## Computed mean nearest-neighbour distance, density and density of states near the Fermi level of selected crystals that contain aluminium

This file covers 9 crystals that contain aluminium. Their mean nearest-neighbour distance, density and density of states near the Fermi level are results of calculations with PBEsol in GPAW, not measured values.

\begin{tabular}{lrrrr}
\hline
crystal & structure & mean nearest-neighbour distance (Å) & density (g/cm³) & DOS within 0.2 eV of the Fermi level (states/eV per atom) \\
\hline
Hf2Al3 & Fdd2 & 2.72 & 8.165 & 0.506 \\
Al3Ni5 & Cmmm & 2.46 & 6.832 & 0.420 \\
Cr4AlGaC2 & P-6m2 & 2.12 & 6.312 & 0.806 \\
Al4CuPt & R-3m & 2.50 & 6.150 & 0.344 \\
NbAl & I4\_1/amd & 2.77 & 6.032 & 0.548 \\
Ti3Al4Mo3 & Amm2 & 2.54 & 5.769 & 0.434 \\
GaAl3As4 & P-3m1 & 2.63 & 5.088 & 0.295 \\
Ti3NbAl4 & P4/mmm & 2.79 & 4.496 & 0.708 \\
Al2Ga & I4/mmm & 2.84 & 4.114 & 0.403 \\
\hline
\end{tabular}

No systematic connection between the density and the density of states near the Fermi level is apparent in these data. Values of the density of states near the Fermi level lie between 0.295 states/eV per atom, for GaAl3As4, and 0.806 states/eV per atom, for Cr4AlGaC2.